**Point defects in crystals that contain silicon: maximum atomic spin moment and distance to the site's neighbours**

Calculated maximum atomic spin moment and distance to the site's neighbours for 9 point defects in crystals that contain silicon are given in the table. The calculations used PBEsol as implemented in the unnamed code.

| crystal | crystal structure | defect | max. spin moment of an atom (μB) | mean distance to neighbours (Å) |
|---|---|---|---|---|
| ZrSiO4 | I4_1/a | B-doped, cell of 60 atoms | 0.112 | 1.5138 |
| MgSiO3 | C2/c | Sb-doped, cell of 60 atoms | 0.201 | 1.9869 |
| Si2N2O | Cmc2_1 | Cd-doped, cell of 40 atoms | 0.314 | 2.1048 |
| HfCoNiSi2 | I-4m2 | As-doped, cell of 25 atoms | 0.442 | 2.3006 |
| MgCdSiSnO6 | R3 | Au-doped, cell of 40 atoms | 0.434 | 2.3103 |
| MgSiN2 | Pna2_1 | Se-doped, cell of 32 atoms | 0.094 | 2.3120 |
| Fe5SiB2 | I4/mcm | Ga-doped, cell of 32 atoms | 1.929 | 2.4147 |
| Fe2Si | I4/mmm | Sb-doped, cell of 27 atoms | 1.811 | 2.5108 |
| FeCo2Si | Heusler | Pt-doped, cell of 32 atoms | 2.719 | 2.5142 |

At the upper end of the distance to the site's neighbours values is Pt-doped FeCo2Si with 2.5142 Å. At the lower end is B-doped ZrSiO4 with 1.5138 Å. As a rule, though not without exceptions, a larger maximum atomic spin moment goes together with a larger distance to the site's neighbours in this table. Compare Cd-doped Si2N2O with Se-doped MgSiN2. The maximum atomic spin moment is 0.314 μB for Cd-doped Si2N2O and 0.094 μB for Se-doped MgSiN2, so it is larger for Cd-doped Si2N2O, yet the distance to the site's neighbours of Cd-doped Si2N2O, 2.1048 Å, is smaller than the 2.3120 Å of Se-doped MgSiN2. The 4 crystals that contain oxygen have a mean distance to the site's neighbours of 1.9789 Å, against 2.4105 Å for the others.